Band gaps of crystals of space group P2_1/c

We calculated the band gaps of 7 crystals of space group P2_1/c with WC, using Quantum ESPRESSO 7.5. The results are collected in the table. Structure relaxation had been done in advance, with PBE. The mean atomic mass was not a result of the calculations. It follows from the formula.

| crystal | band gap (eV) | mean atomic mass (u) |
|---|---|---|
| Na2ZnTe2 | 1.617 | 73.3 |
| Ba2Bi2O5 | 2.064 | 85.8 |
| Pb2Bi2O5 | 2.159 | 101.4 |
| Na2ZnS2 | 2.163 | 35.1 |
| K2Li3GaO4 | 3.357 | 23.3 |
| HfO2 | 4.045 | 70.2 |
| Mg3P2O8 | 5.098 | 20.2 |

As a tendency, a larger band gap went with a lower mean atomic mass in this table. The trend did not hold for Pb2Bi2O5 and Na2ZnTe2: Pb2Bi2O5 had the larger band gap (2.159 eV, against 1.617 eV for Na2ZnTe2), but its mean atomic mass, 101.4 u, was higher than that of Na2ZnTe2, 73.3 u. A similar band gap did not mean a similar mean atomic mass: Pb2Bi2O5 had 2.159 eV and 101.4 u, Na2ZnS2 had 2.163 eV and 35.1 u. The largest band gap in the table was found for Mg3P2O8, at 5.098 eV. The smallest band gap was that of Na2ZnTe2, at 1.617 eV.